For 14 films that contain phosphorus, the table gives the electron affinity and minimum direct gap that HSE06@PBE calculations in GPAW 26.7.0 yield. The crystal structures come from an earlier relaxation with r2SCAN.

| crystal | crystal structure | film | electron affinity (eV) | minimum direct gap (eV) |
|---|---|---|---|---|
| AlPO4(110) | C222_1 | 5.1 Å | 2.07 | 7.724 |
| Al2PN(010) | Cm | 10.4 Å | 2.83 | 3.499 |
| AlP(10-10) | wurtzite | 6.7 Å | 3.57 | 3.017 |
| GaP(10-10) | wurtzite | 6.6 Å | 3.55 | 2.411 |
| Mg2PCl(11-20) | P-6m2 | 13.4 Å | 3.12 | 2.367 |
| Al5AsP4(100) | Imm2 | 7.8 Å | 3.99 | 2.203 |
| Mg3P2(111) | Pn-3m | 3.5 Å | 2.69 | 2.057 |
| GaIn3P4(010) | Cm | 6.1 Å | 4.07 | 1.908 |
| GaIn2P3(010) | Imm2 | 12.1 Å | 3.67 | 1.790 |
| Al2GaInSb2P2(010) | Cm | 8.3 Å | 3.50 | 1.645 |
| Ga2InAsP2(010) | Cm | 6.0 Å | 4.52 | 1.587 |
| Ga3Sb2P(100) | Imm2 | 8.3 Å | 3.68 | 1.554 |
| Al3AsPN(010) | Imm2 | 7.4 Å | 3.69 | 1.520 |
| Al5SbAs3P(010) | Cm | 6.1 Å | 4.79 | 1.026 |

When we move to crystals whose electron affinity is larger, the minimum direct gap mostly becomes smaller. AlP(10-10) runs against this tendency: its electron affinity is larger than that of Mg3P2(111) (3.57 eV against 2.69 eV), yet its minimum direct gap is larger (3.017 eV against 2.057 eV).